Table of estimated Vickers hardness and band gap for crystals with the zinc-blende structure

Calculated values of estimated Vickers hardness and band gap are given for 11 crystals with the zinc-blende structure. All calculations were carried out in VASP at the optB86b-vdW level.

```
crystal  estimated Vickers hardness (GPa)  band gap (eV)
InSb                                  2.8            0.0
GaSb                                  4.3            0.0
InN                                   7.5            0.0
InAs                                  3.7            0.0
GaAs                                  6.1            0.2
AlSb                                  4.3            1.2
SiC                                  28.0            1.4
AlAs                                  5.9            1.5
AlP                                   7.1            1.6
GaN                                  15.8            1.7
AlN                                  18.4            3.3
```

A tendency is seen for the estimated Vickers hardness to be higher where the band gap is larger. Against this tendency, the estimated Vickers hardness of AlSb (4.3 GPa) is lower than that of InN (7.5 GPa), even though the band gap of AlSb (1.2 eV) is larger than that of InN (0.0 eV).

The series AlN 18.4 GPa, GaN 15.8 GPa, InN 7.5 GPa differs only in one element, taken from successive periods of the same group. The estimated Vickers hardness becomes smaller at every step. Of all entries, SiC has the highest estimated Vickers hardness, at 28.0 GPa, and InSb the lowest, at 2.8 GPa.